13 arsenic-doped crystals that contain antimony listed. Their gap between filled and empty levels and substitution energy were calculated with PBEsol, run in the unnamed code.

```
crystal,crystal structure,defect,gap between filled and empty levels (eV),substitution energy (eV)
Mg2InSbN4,Pmn2_1,"As-doped, cell of 32 atoms",1.234,-0.6
AlSb,zinc blende,"As-doped, cell of 32 atoms",1.100,-0.5
Sr2Ca2BiSbO,I4mm,"As-doped, cell of 35 atoms",0.726,-0.5
Al3Ga4Sb7,Cm,"As-doped, cell of 42 atoms",0.562,-0.5
InCdSbTe,R3m,"As-doped, cell of 28 atoms",0.050,-0.2
GaInSb2,P1,"As-doped, cell of 36 atoms",0.033,-0.2
BiSb3Te6,–,"As-doped, sheet, cell of 30 atoms",0.000,0.7
GaIn2Sb3,Imm2,"As-doped, cell of 30 atoms",0.000,-0.1
Ga4SnSb2Se,I-42m,"As-doped, cell of 40 atoms",0.000,-0.3
Ga4SnSb2Te,I-42m,"As-doped, cell of 32 atoms",0.000,0.2
InSb,zinc blende,"As-doped, cell of 32 atoms",0.000,-0.1
Sb4SeS5,P2_1/m,"As-doped, cell of 40 atoms",0.000,1.4
AlIn5Sb2P4,P3m1,"As-doped, cell of 36 atoms",0.000,-0.6
```

Of these crystals, 3 contain aluminium. Their substitution energies average -0.5 eV, against 0.0 eV for the others. Crystals with a larger gap between filled and empty levels mostly have a lower substitution energy. Not without exceptions. Compare As-doped InCdSbTe and As-doped AlIn5Sb2P4. As-doped InCdSbTe has the larger gap between filled and empty levels, 0.050 eV against 0.000 eV. But its substitution energy is higher, -0.2 eV against -0.6 eV.

Defect energies are for atoms exchanged with the pure elements. The defects carry no charge.